# Crystals of space group Fmmm that contain platinum, formation energy, transverse speed of sound and lattice parameter a

For 6 crystals of space group Fmmm that contain platinum, we calculated the formation energy, transverse speed of sound and lattice parameter a with MACE-MPA-0, using MACE 0.3.16. The results are collected in the following table.

```
crystal      formation energy (eV/atom)  transverse speed of sound (km/s)   a (Å)
FeNi8Pt7                          −0.11                              2.41  5.4062
Ga2Pd3Pt3                         −0.46                              1.98  7.9030
Pd3PtS4                           −0.42                              1.88  7.0323
PdPt3S4                           −0.43                              1.74  7.0469
Cs2Pd2PtSe4                       −0.76                              1.10  6.4307
Cr2Pd3Pt3                         −0.19                              2.55  7.8536
```

Looking at the transverse speed of sound column, the values range from 1.10 km/s for Cs2Pd2PtSe4 up to 2.55 km/s for Cr2Pd3Pt3. On the whole, a higher formation energy tends to come with a higher transverse speed of sound. An exception: FeNi8Pt7 has a formation energy of −0.11 eV/atom and Cr2Pd3Pt3 one of −0.19 eV/atom, so the formation energy of FeNi8Pt7 is higher. Even so, the transverse speed of sound of FeNi8Pt7 (2.41 km/s) is lower than that of Cr2Pd3Pt3 (2.55 km/s).